### Computed Fermi velocity and volume per atom of crystals that contain copper

Computed values of the Fermi velocity and volume per atom are given for 12 crystals that contain copper. We used PBE within CP2K 2026.2.

```
crystal            mean Fermi velocity (×10⁵ m/s)  volume per atom (Å³)
Hf2NiCu (Amm2)                              2.175                  16.7
TiTaCuRu (F-43m)                            2.637                  15.2
TiCuO2 (R-3m)                               2.761                  11.5
TaCu (P4/nmm)                               3.162                  15.4
TaCu2Ru (P4/mmm)                            3.566                  14.0
Cu2Ir (I4/mmm)                              3.655                  13.0
LuYCu2 (Heusler)                            5.206                  20.4
TaCu (R-3m)                                 5.259                  15.7
AlNiCu (Pmmm)                               6.118                  14.5
ZnNiCu2 (P4/mmm)                            6.261                  12.1
NiCu2Sn (Heusler)                           7.013                  14.3
CuSn (R-3m)                                11.768                  19.7
```

The Fermi velocity spans from 2.175 ×10⁵ m/s for Hf2NiCu to 11.768 ×10⁵ m/s for CuSn. We find no clear trend between the Fermi velocity and the volume per atom. LuYCu2 and TaCu (R-3m) have nearly the same Fermi velocity, at 5.206 ×10⁵ m/s and 5.259 ×10⁵ m/s. Their volumes per atom differ clearly, at 20.4 Å³ and 15.7 Å³.